### Distance to the site's neighbours, substitution energy and maximum gap near the Fermi level of point defects in crystals that contain germanium

The values of distance to the site's neighbours, substitution energy and maximum gap near the Fermi level shown here for 6 point defects in crystals that contain germanium were obtained from calculations with PBE, run in GPAW.

| crystal | crystal structure | defect | mean distance to neighbours (Å) | substitution energy (eV) | max. gap near the Fermi level (eV) |
|---|---|---|---|---|---|
| SiGe | Pmma | As-doped, cell of 32 atoms | 2.50 | 0.451 | 0.349 |
| GeBi2Te4 | – | Sb-doped, sheet, cell of 28 atoms | 3.01 | 1.171 | 0.883 |
| Ge2SnTe2Se | P3m1 | S-doped, cell of 24 atoms | 2.53 | -0.157 | 0.309 |
| Si4Ge | R-3m | Al-doped, cell of 30 atoms | 2.44 | 0.681 | 0.349 |
| ZnCu2GeSe4 | I-42m | Mg-doped, cell of 32 atoms | 2.57 | -1.349 | 0.436 |
| GeSe | – | Sb-doped, sheet, cell of 36 atoms | 2.80 | 1.476 | 0.877 |

On the whole, distance to the site's neighbours and maximum gap near the Fermi level rise together in this table: where the distance to the site's neighbours is larger, the maximum gap near the Fermi level is mostly larger too. The tendency does not hold for S-doped Ge2SnTe2Se and Al-doped Si4Ge. Although the distance to the site's neighbours of S-doped Ge2SnTe2Se is larger (2.53 Å compared with 2.44 Å), its maximum gap near the Fermi level of 0.309 eV is smaller than the 0.349 eV of Al-doped Si4Ge. Of all the entries, Sb-doped GeBi2Te4 reaches the largest distance to the site's neighbours and Al-doped Si4Ge the smallest, with 3.01 Å and 2.44 Å respectively. Each defect is treated as neutral, and its energy is taken for atoms exchanged with the pure elements.